**The bulk modulus, volume per atom and shear modulus of crystals of three elements**

The values in the table below are the bulk modulus, volume per atom and shear modulus of 6 crystals of three elements, calculated with PBE using CP2K.

| crystal | structure | bulk modulus (GPa) | volume per atom (Å³) | shear modulus (GPa) |
|---|---|---|---|---|
| NaSnSb | P4/nmm | 23.6 | 34.4 | 3 |
| ZnAl2Se4 | I-4 | 39.8 | 24.9 | 26 |
| Si3Ge4Pb | P-43m | 58.2 | 24.4 | 42 |
| GaAlAs2 | P3m1 | 63.4 | 23.9 | 39 |
| NbBiO4 | Cmmm | 147.5 | 14.6 | 54 |
| CaCuO2 | P4/mmm | 118.0 | 12.3 | 62 |

The volume per atom ranges from 12.3 Å³ for CaCuO2 up to 34.4 Å³ for NaSnSb. The volume per atom tends to move opposite to the shear modulus, in the sense that crystals whose shear modulus is higher mostly have a smaller volume per atom. Si3Ge4Pb and GaAlAs2 go against the trend. With a shear modulus of 42 GPa, Si3Ge4Pb lies above GaAlAs2 at 39 GPa, while its volume per atom is larger, at 24.4 Å³ against 23.9 Å³.

As is usual for PBE, the volumes are likely slightly too large and the densities therefore slightly too low.